Calculated maximum zone-centre phonon frequency without LO shift, elastic constant C13, elastic constant C33 and elastic constant C44 of crystals that contain lanthanum

Runs with PBEsol in the unnamed plane-wave code give the maximum zone-centre phonon frequency without LO shift, elastic constant C13, elastic constant C33 and elastic constant C44 of 11 crystals that contain lanthanum shown below.

| crystal | structure | max. phonon at Γ, no LO shift (cm⁻¹) | C13 (GPa) | C33 (GPa) | C44 (GPa) |
|---|---|---|---|---|---|
| LaYAl2O6 | P4/mmm | 795.3 | 126 | 376 | 153 |
| NaLaHf2O6 | P4/mmm | 786.5 | 104 | 362 | 61 |
| LaH2F | P6/mmm | 1116.7 | 9 | 240 | 4 |
| NaLaPb2O6 | P4/mmm | 617.1 | 74 | 216 | 34 |
| Sr2LaRuO6 | R-3 | 713.5 | 80 | 180 | 37 |
| KLaMoO4 | P4/nmm | 754.2 | 58 | 149 | 31 |
| LaAg2BiSe2O2 | P4mm | 412.6 | 55 | 91 | 25 |
| La3Sb2S | P-3m1 | 213.5 | 52 | 90 | 56 |
| La6InAg | P-6m2 | 135.0 | 27 | 72 | 9 |
| LaAg2 | P6/mmm | 152.2 | 50 | 48 | 25 |
| LaMnAs | P4/nmm | 278.1 | 63 | 46 | 33 |

Crystals with a higher elastic constant C33 tend to have a higher maximum zone-centre phonon frequency without LO shift as well. Exceptions exist, among them NaLaPb2O6 and KLaMoO4. The elastic constant C33 of NaLaPb2O6 is higher (216 GPa versus 149 GPa), while its maximum zone-centre phonon frequency without LO shift is lower (617.1 cm⁻¹ versus 754.2 cm⁻¹).